For 9 sheets that contain antimony, the mean nearest-neighbour distance, band gap and energy above the bulk were calculated at the rVV10 level using VASP 6.6.1. The results are collected in the following table.

```
crystal             form  mean nearest-neighbour distance (Å)  band gap (eV)  energy above the bulk (J/m²)
SbS2            4 layers                               2.3555          0.967                         0.598
CdAgSb3         2 layers                               2.9449          0.000                         0.565
GeSb2Te3Se  single layer                               2.9711          0.576                         0.517
SbSe2           4 layers                               2.5828          0.613                         0.508
GeSb2Se4    single layer                               2.8221          0.000                         0.478
SnSb2Te4        2 layers                               3.1244          0.351                         0.456
ScSbSe3     single layer                               2.7639          1.155                         0.445
SnBiSbSe4   single layer                               2.9432          0.548                         0.418
InSbSe3     single layer                               2.8213          0.659                         0.404
```

GeSb2Se4 and InSbSe3 have nearly the same mean nearest-neighbour distance, 2.8221 Å and 2.8213 Å, but clearly different band gaps: 0.000 eV and 0.659 eV. In general, the larger the mean nearest-neighbour distance, the smaller the band gap, although the trend is not strict. Compare GeSb2Te3Se and GeSb2Se4: the mean nearest-neighbour distance is 2.9711 Å for GeSb2Te3Se and 2.8221 Å for GeSb2Se4, so GeSb2Te3Se has the larger mean nearest-neighbour distance. Its band gap, however, is larger: 0.576 eV against 0.000 eV.